Here we look at 12 films that contain sulfur. For each one, the table gives the work function and mean nearest-neighbour distance as calculated with PBEsol using VASP 6.6.1.

```
crystal,crystal structure,film,work function (eV),mean nearest-neighbour distance (Å)
NbCo2SbS2(100),Pmn2_1,7.2 Å,4.540,2.25
InS(010),Pnnm,16.0 Å,4.363,2.55
Ni3Se2S(11-20),–,"10 Å, S at the surface",5.223,2.28
Cr2SO3(100),–,"9 Å, S at the surface",5.728,1.89
RhWS2O2(010),Cmmm,8.0 Å,5.473,2.10
Pt3TeS2(101),–,"9 Å, Te at the surface",4.760,2.32
PbS(110),rock salt,10.4 Å,4.268,2.84
Pb4Te2SeS(010),C2/m,6.6 Å,4.389,2.94
ZrSiS(100),P4/nmm,5.3 Å,4.420,2.54
LuS(110),rock salt,9.4 Å,3.173,2.61
LiNiSO(11-20),R3m,4.6 Å,4.814,1.93
RuS2(100),Pnnm,6.8 Å,5.041,2.18
```

Looking down the column, Cr2SO3(100) has the largest work function in the table (5.728 eV), while LuS(110) has the smallest (3.173 eV). As a general pattern, the mean nearest-neighbour distance tends to be smaller where the work function is larger. Some crystals may not follow it. Not every pair follows it. Compare Ni3Se2S(11-20) and LiNiSO(11-20): the work function of Ni3Se2S(11-20) is 5.223 eV, that of LiNiSO(11-20) is 4.814 eV, but for the mean nearest-neighbour distance we find 2.28 Å for Ni3Se2S(11-20) and 1.93 Å for LiNiSO(11-20), so the mean nearest-neighbour distance of Ni3Se2S(11-20) is larger. On average, the work function is 5.338 eV for the 3 crystals that contain oxygen and 4.464 eV for the remaining ones.